# Crystals of space group R-3m compared by bulk modulus, elastic constant C33 and heat capacity at 300 K

This table summarises the bulk modulus, elastic constant C33 and heat capacity at 300 K of 8 crystals of space group R-3m. The values are not measured but were calculated with PET-OMAD-S in UPET 0.3.1.

```json
[
  {"crystal": "Ni3Pb2S2", "bulk modulus (GPa)": 66, "C33 (GPa)": 101.65, "isobaric heat capacity at 300 K (J/(K·mol of atoms))": 24.0},
  {"crystal": "ZrTiN2", "bulk modulus (GPa)": 242, "C33 (GPa)": 362.84, "isobaric heat capacity at 300 K (J/(K·mol of atoms))": 19.6},
  {"crystal": "K4ZnAs2", "bulk modulus (GPa)": 15, "C33 (GPa)": 37.51, "isobaric heat capacity at 300 K (J/(K·mol of atoms))": 25.0},
  {"crystal": "PbSnS2", "bulk modulus (GPa)": 54, "C33 (GPa)": 71.06, "isobaric heat capacity at 300 K (J/(K·mol of atoms))": 26.0},
  {"crystal": "Al2SbP", "bulk modulus (GPa)": 80, "C33 (GPa)": 119.90, "isobaric heat capacity at 300 K (J/(K·mol of atoms))": 24.3},
  {"crystal": "NaBiS2", "bulk modulus (GPa)": 42, "C33 (GPa)": 60.64, "isobaric heat capacity at 300 K (J/(K·mol of atoms))": 24.6},
  {"crystal": "RbScSe2", "bulk modulus (GPa)": 42, "C33 (GPa)": 82.13, "isobaric heat capacity at 300 K (J/(K·mol of atoms))": 24.6},
  {"crystal": "CoPtO2", "bulk modulus (GPa)": 258, "C33 (GPa)": 654.68, "isobaric heat capacity at 300 K (J/(K·mol of atoms))": 17.7}
]
```

Crystals with a higher heat capacity at 300 K tend, on the whole, to have a lower elastic constant C33. PbSnS2 departs from this tendency. Its heat capacity at 300 K is higher than that of K4ZnAs2 (26.0 J/(K·mol of atoms) against 25.0 J/(K·mol of atoms)), yet its elastic constant C33 is higher (71.06 GPa against 37.51 GPa). The heat capacity at 300 K ranges from 17.7 J/(K·mol of atoms) for CoPtO2 to 26.0 J/(K·mol of atoms) for PbSnS2.